Calculations with LDA, carried out in Quantum ESPRESSO, provide the density of states near the Fermi level and Fermi velocity of the 11 crystals that contain nickel listed in the table below. The crystal structures used in these calculations had previously been relaxed with r2SCAN. Unlike the other columns, the mean atomic mass is not calculated but is determined by the formula alone.

\begin{tabular}{lrrr}
\hline
crystal & DOS within 0.2 eV of the Fermi level (states/eV per atom) & mean Fermi velocity (×10⁵ m/s) & mean atomic mass (u) \\
\hline
CoNiPdPt (P2/m) & 1.385 & 2.598 & 104.8 \\
FeNiPdPt (P2/m) & 1.022 & 2.972 & 104.0 \\
Ni3Pt (Cu3Au type) & 1.696 & 2.502 & 92.8 \\
TaNi3 (I4/mmm) & 0.370 & 4.429 & 89.3 \\
NiPtSi2 (P4mm) & 0.268 & 5.589 & 77.5 \\
NiAuO2 (R-3m) & 0.642 & 2.730 & 71.9 \\
NbAlNiRu (P4mm) & 0.882 & 3.242 & 69.9 \\
Ni3Ge (Cu3Au type) & 0.588 & 1.441 & 62.2 \\
TiAlNiRu (P4mm) & 0.397 & 3.513 & 58.7 \\
NiSi (P6\_3/mmc) & 0.481 & 7.080 & 43.4 \\
NiSi (rock salt) & 0.571 & 8.135 & 43.4 \\
\hline
\end{tabular}

Among these crystals, the density of states near the Fermi level is highest for Ni3Pt (1.696 states/eV per atom) and lowest for NiPtSi2 (0.268 states/eV per atom). On the whole, the Fermi velocity is lower where the density of states near the Fermi level is higher. FeNiPdPt departs from this tendency: its density of states near the Fermi level is higher than that of Ni3Ge (1.022 states/eV per atom against 0.588 states/eV per atom), yet its Fermi velocity is higher (2.972 ×10⁵ m/s against 1.441 ×10⁵ m/s). Some of the crystals considered here exist only on paper, and calculations of this kind cannot reveal which of them can be made.